For 18 crystals of space group P-31c, the lattice parameter a and density were calculated with PBEsol using VASP, and the results are collected below. The mean atomic mass is not a calculated result but follows from the chemical formula.

| crystal | a (Å) | mean atomic mass (u) | density (g/cm³) |
|---|---|---|---|
| V2Te3 | 6.6743 | 96.9 | 7.01 |
| Ti2Te3 | 6.6369 | 95.7 | 6.67 |
| Fe2Te3 | 6.6066 | 98.9 | 8.26 |
| KPtS6I | 6.1417 | 61.5 | 3.80 |
| LiGaPdCl6 | 6.0891 | 44.0 | 3.74 |
| LiGaNiCl6 | 5.9787 | 38.7 | 3.46 |
| Sn6O | 5.8966 | 104.0 | 7.47 |
| Ge6O | 5.3361 | 64.5 | 6.47 |
| Nb6CN2 | 5.3000 | 66.4 | 8.27 |
| PbSbAsO6 | 5.1391 | 55.5 | 6.72 |
| W3O | 5.1207 | 141.9 | 17.52 |
| LiGaPdF6 | 5.0831 | 33.0 | 4.84 |
| Si6O | 5.0092 | 26.4 | 3.36 |
| CaLiAlF6 | 5.0035 | 20.9 | 2.99 |
| Mo3O | 4.9814 | 76.0 | 9.64 |
| Li2MnF6 | 4.9214 | 20.3 | 3.28 |
| Ru3O | 4.6320 | 79.8 | 10.94 |
| Cr3O | 4.5378 | 43.0 | 7.19 |

Crystals with a higher density tend to have a higher mean atomic mass as well. The trend does not hold for Nb6CN2 and V2Te3, among others: Nb6CN2 has the higher density of the two (8.27 g/cm³ against 7.01 g/cm³) but a lower mean atomic mass (66.4 u against 96.9 u). The lower density of V2Te3 comes from the space its atoms occupy: 22.957 Å³ per atom, against 13.322 Å³ for Nb6CN2. This outweighs their greater mass. Ru3O and Sn6O likewise deviate from the trend. With 10.94 g/cm³, the density of Ru3O is higher than the 7.47 g/cm³ of Sn6O, but the mean atomic mass of Ru3O is lower: 79.8 u against 104.0 u. Density is mean atomic mass over volume per atom, so the heavier atoms of Sn6O are more than offset by their larger volume per atom (23.142 Å³ against 12.118 Å³). For this reason Sn6O is less dense than Ru3O. W3O has the highest density (17.52 g/cm³) and CaLiAlF6 the lowest density (2.99 g/cm³).